## Computed values of mean nearest-neighbour distance and surface energy for films with (11-20) faces

I used SevenNet 0.13.0 with SevenNet-l3i5 to calculate the mean nearest-neighbour distance and surface energy for 9 films with (11-20) faces. The table gives the values I obtained.

```json
[
  {"crystal": "TaNbC2(11-20)", "crystal structure": "R-3m", "film": "6.2 Å", "mean nearest-neighbour distance (Å)": 2.147, "surface energy (J/m²)": 2.465},
  {"crystal": "Ag2Pd7(11-20)", "crystal structure": "P-31m", "film": "9.6 Å", "mean nearest-neighbour distance (Å)": 2.719, "surface energy (J/m²)": 1.295},
  {"crystal": "Al3As2P(11-20)", "crystal structure": "P3m1", "film": "6.0 Å", "mean nearest-neighbour distance (Å)": 2.401, "surface energy (J/m²)": 0.773},
  {"crystal": "IrRu(11-20)", "crystal structure": "R-3m", "film": "6.7 Å", "mean nearest-neighbour distance (Å)": 2.617, "surface energy (J/m²)": 2.910},
  {"crystal": "Mn2BiSb(11-20)", "crystal structure": "P-6m2", "film": "4.2 Å", "mean nearest-neighbour distance (Å)": 2.663, "surface energy (J/m²)": 0.679},
  {"crystal": "Li4CuAgSb2(11-20)", "crystal structure": "R3m", "film": "4.6 Å", "mean nearest-neighbour distance (Å)": 2.653, "surface energy (J/m²)": 0.376},
  {"crystal": "BN(11-20)", "crystal structure": "wurtzite", "film": "5.1 Å", "mean nearest-neighbour distance (Å)": 1.468, "surface energy (J/m²)": 1.900},
  {"crystal": "Al2TeC(11-20)", "crystal structure": "R3m", "film": "7.2 Å", "mean nearest-neighbour distance (Å)": 2.064, "surface energy (J/m²)": 0.570},
  {"crystal": "YAgF4(11-20)", "crystal structure": "R-3m", "film": "4.0 Å", "mean nearest-neighbour distance (Å)": 2.209, "surface energy (J/m²)": 0.249}
]
```

As far as this table shows, the mean nearest-neighbour distance does not follow the surface energy in any obvious way.